Calculated ionisation energy, minimum direct gap and electron affinity for films that contain silicon

Using CP2K 2026.2 with LDA, I calculated the ionisation energy, minimum direct gap and electron affinity of 8 films that contain silicon, as listed below. The structures were not relaxed in these runs, as that had already been done with r2SCAN.

| crystal | crystal structure | film | ionisation energy (eV) | minimum direct gap (eV) | electron affinity (eV) |
|---|---|---|---|---|---|
| SiC(10-10) | P6_3mc | 8.0 Å, H-capped | 5.0 | 2.8 | 2.187 |
| SiGe2(100) | Imma | 4.0 Å, H-capped | 4.8 | 2.1 | 2.630 |
| SiGe(001) | C2/c | 4.8 Å, H-capped | 4.9 | 1.9 | 2.999 |
| Si3GeSn2(100) | Imm2 | 8.2 Å, H-capped | 4.4 | 0.7 | 3.720 |
| Si5C(100) | I-4m2 | 7.1 Å, H-capped | 4.1 | 0.3 | 3.813 |
| CdSiSbN(11-20) | P3m1 | 5.9 Å | 5.1 | 1.0 | 4.275 |
| ZnSiP2(110) | I-42d | 3.8 Å | 6.0 | 1.5 | 4.542 |
| Si3C(11-20) | P3m1 | 8.4 Å | 4.8 | 0.5 | 4.638 |

SiC(10-10) had the largest minimum direct gap in the table (2.8 eV), and Si5C(100) had the smallest minimum direct gap (0.3 eV). The electron affinity and the minimum direct gap tended to move in opposite directions: where the electron affinity was larger, the minimum direct gap was mostly smaller. One exception was ZnSiP2(110): its electron affinity was larger than that of Si3GeSn2(100) (4.542 eV against 3.720 eV), yet its minimum direct gap was larger (1.5 eV against 0.7 eV).